Calculated volume per atom, maximum zone-centre phonon frequency without LO shift and minimum optical phonon frequency of crystals of space group Imm2

Each row of the table below is one of 11 crystals of space group Imm2. The columns give the volume per atom, maximum zone-centre phonon frequency without LO shift and minimum optical phonon frequency, which we calculated with PBE in CP2K.

```
crystal     volume per atom (Å³)  max. phonon at Γ, no LO shift (cm⁻¹)  min. optical phonon at Γ (cm⁻¹)
Ba2Si3                      30.7                                417.89                             70.4
SiGe9                       23.6                                369.30                             65.7
B3PN2                        7.8                                990.93                            373.4
Si3Ge                       21.2                                487.90                             79.7
GeSn3C2                     22.1                                616.65                             41.5
GeSn3Pb2                    36.8                                180.20                             24.5
Si2Ge3Sn                    24.4                                385.16                             64.3
Ge3SnSe2S2                  23.9                                242.72                           -127.7
TaNbC2                      11.6                                539.19                            114.7
Ge9Pb                       25.8                                263.33                             38.6
AlIn2Sb3                    34.6                                289.66                             41.1
```

Of all the crystals, GeSn3Pb2 had the largest volume per atom (36.8 Å³), while B3PN2 had the smallest (7.8 Å³). The volume per atom and the maximum zone-centre phonon frequency without LO shift tended to move in opposite directions. Crystals whose volume per atom was larger mostly had a maximum zone-centre phonon frequency without LO shift that was lower. The trend did not hold for every pair. Ba2Si3 had the larger volume per atom (30.7 Å³ against 23.9 Å³), yet its maximum zone-centre phonon frequency without LO shift (417.89 cm⁻¹) was higher than that of Ge3SnSe2S2 (242.72 cm⁻¹). Some frequencies in the table came out negative. By convention, these represented imaginary frequencies, which meant the structure could not remain stable as it was.